This table holds the calculated Poisson's ratio, transverse speed of sound, elastic constant C44 and bulk modulus of 10 crystals of space group P6/mmm that contain boron. The calculations were done in MACE 0.3.16 at the MACE-MPA-0 level.

| crystal | Poisson's ratio | transverse speed of sound (km/s) | C44 (GPa) | bulk modulus (GPa) |
|---|---|---|---|---|
| AlB2 | 0.3688 | 4.70 | 29.89 | 245.66 |
| LaNi3B2 | 0.2959 | 3.30 | 75.60 | 178.56 |
| WB2 | 0.2712 | 3.28 | 90.21 | 259.26 |
| Y3ScB8 | 0.1716 | 5.41 | 125.55 | 167.25 |
| HoB2 | 0.1635 | 4.13 | 132.57 | 173.93 |
| YZrCo6B4 | 0.2750 | 3.94 | 144.52 | 222.85 |
| YSc3B8 | 0.1866 | 6.36 | 152.55 | 209.33 |
| MnB2 | 0.2207 | 5.35 | 191.71 | 247.27 |
| HfB2 | 0.1410 | 4.54 | 267.84 | 241.96 |
| TaB2 | 0.1473 | 4.27 | 287.42 | 240.47 |

TaB2 has the highest elastic constant C44 of all entries (287.42 GPa), while AlB2 has the lowest (29.89 GPa). In most cases, the crystal with the higher Poisson's ratio has the lower elastic constant C44. MnB2 and HoB2 go against this tendency. With a Poisson's ratio of 0.2207, MnB2 is above HoB2 (0.1635), while the elastic constant C44 of MnB2, 191.71 GPa, is higher than that of HoB2, 132.57 GPa.